The elastic constant C11, elastic constant C13, Debye temperature and bulk modulus given below for 15 crystals of three elements come from calculations with PBE in GPAW.

```
crystal	structure	C11 (GPa)	C13 (GPa)	elastic Debye temperature (K)	bulk modulus (GPa)
AlIn2N3	I-4m2	260.0	119.5	468	145
TaGaC2	P6_3mc	274.3	85.5	381	156
Ga2InBi3	I-4m2	57.9	26.5	156	34
LaAl3Ni	I4mm	151.7	65.7	387	86
MoSiAs	P4/nmm	233.4	107.6	456	160
WSiAs	P4/nmm	228.3	123.1	374	169
ZrHfC2	P4/mmm	456.1	103.9	599	232
Ag3I2Br	P-3m1	49.0	29.6	134	36
NaAgCl2	P4/mmm	46.9	23.6	206	33
W2Si3Ge	P4mm	392.6	93.4	557	206
YSc2N3	P-3m1	367.1	85.6	751	183
CsNaF2	R-3m	38.0	17.3	196	28
MgSnS2	P4/mmm	103.0	22.8	348	60
Si6GeSn	R3m	150.6	34.4	460	75
ZrTaB2	R-3m	353.1	144.2	509	203
```

The bulk modulus tends to follow the elastic constant C11, being higher for most crystals whose elastic constant C11 is higher. AlIn2N3 and WSiAs run against this tendency. Although the elastic constant C11 of AlIn2N3 is higher, 260.0 GPa as against 228.3 GPa, its bulk modulus (145 GPa) is lower than that of WSiAs (169 GPa).